Each row is one of 12 crystals of space group Pmmm that contain silicon. The columns hold the lattice parameter c, shear modulus and volume per atom. We calculated them in SevenNet 0.13.0 with SevenNet-l3i5.

```
crystal,c (Å),shear modulus (GPa),volume per atom (Å³)
Pd2Pt2SiGe,5.99,28.2,16.373
TaW3Si8,7.97,96.8,13.944
ZrSiGe2O8,6.52,107.8,10.369
Cu3Pd3Si2,7.92,29.5,13.250
HfTi2SiO8,6.59,101.4,10.675
Ni3Pd3Si2,7.60,56.7,12.773
Hf2SiGeO8,6.62,117.0,10.780
Hf2SiSnO8,6.72,97.0,11.613
ZrTi3Si4,7.50,17.4,15.661
ZrSi2PbO8,6.83,74.1,11.203
SiGePb2O8,6.77,73.7,11.633
Co3Pd3Si2,7.67,62.3,12.801
```

Compare the volume per atom with the shear modulus. On the whole, a larger volume per atom comes with a lower shear modulus. TaW3Si8 and Ni3Pd3Si2 break the pattern. TaW3Si8 has the larger volume per atom, at 13.944 Å³ against 12.773 Å³. Its shear modulus, 96.8 GPa, is higher than the 56.7 GPa of Ni3Pd3Si2. Of all crystals here, Hf2SiGeO8 has the highest shear modulus: 117.0 GPa. ZrTi3Si4 has the lowest shear modulus: 17.4 GPa. Among the crystals that contain oxygen, 6 in all, the mean shear modulus is 95.2 GPa. Among the others it is 48.5 GPa.